We calculate the density of states near the Fermi level and Fermi velocity of 16 crystals of the CsCl type with LDA, running Elk, and collect the results in this table. All structures use geometries that PBEsol relaxed beforehand. Unlike the other columns, the mean atomic mass follows from the formula rather than from the calculations.

```
crystal  mean atomic mass (u)  DOS within 0.2 eV of the Fermi level (states/eV per atom)  mean Fermi velocity (×10⁵ m/s)
NbV                     71.92                                                        1.8                           4.042
ZrCu                    77.39                                                        1.3                           3.109
SrLi                    47.28                                                        1.1                           4.497
AlRu                    64.03                                                        0.8                           5.675
BaZn                   101.36                                                        0.7                           6.336
BaCd                   124.87                                                        0.7                           6.338
SrCd                   100.02                                                        0.7                           5.654
BaHg                   168.96                                                        0.7                           6.868
NbW                    138.37                                                        0.6                           8.515
YRh                     95.91                                                        0.5                           4.846
CaTl                   122.23                                                        0.5                           9.117
MgTl                   114.34                                                        0.4                          12.974
AlCu                    45.26                                                        0.3                           9.106
TiFe                    51.86                                                        0.3                           4.486
LiZn                    36.16                                                        0.3                          10.456
ZnAu                   131.18                                                        0.2                          15.281
```

The table's highest Fermi velocity belongs to ZnAu (15.281 ×10⁵ m/s), its lowest to ZrCu (3.109 ×10⁵ m/s). The density of states near the Fermi level and the Fermi velocity tend to move in opposite directions: a higher density of states near the Fermi level usually comes with a lower Fermi velocity.

Compare BaHg with TiFe: BaHg has a higher density of states near the Fermi level (0.7 states/eV per atom against 0.3 states/eV per atom), and still its Fermi velocity is higher (6.868 ×10⁵ m/s against 4.486 ×10⁵ m/s). The series BaZn 6.336 ×10⁵ m/s, BaCd 6.338 ×10⁵ m/s, BaHg 6.868 ×10⁵ m/s replaces one element by the next one down its group, and the Fermi velocity grows at every step.